For 10 crystals of three elements, the bulk modulus and c/a ratio given below were calculated with PBEsol using the unnamed plane-wave code.

```
crystal            bulk modulus (GPa)    c/a
Nb2AlC (P6_3/mmc)                 183  4.477
Nb2GaC (P6_3/mmc)                 191  4.324
V2GeC (P6_3/mmc)                  199  4.071
ZrSnTe (P4/nmm)                    93  2.146
LaNbO4 (I4_1/a)                   115  2.141
TaO2F (P4_2/mmc)                  193  1.955
YOF (P4/nmm)                      135  1.423
LaWN3 (P4mm)                      142  1.051
SrZrO3 (P4mm)                     144  1.020
HfSiO4 (I4_1/amd)                 227  0.906
```

Among the crystals listed, HfSiO4 has the highest bulk modulus, at 227 GPa, and ZrSnTe the lowest bulk modulus, at 93 GPa. No consistent trend connects the bulk modulus with the c/a ratio in this table.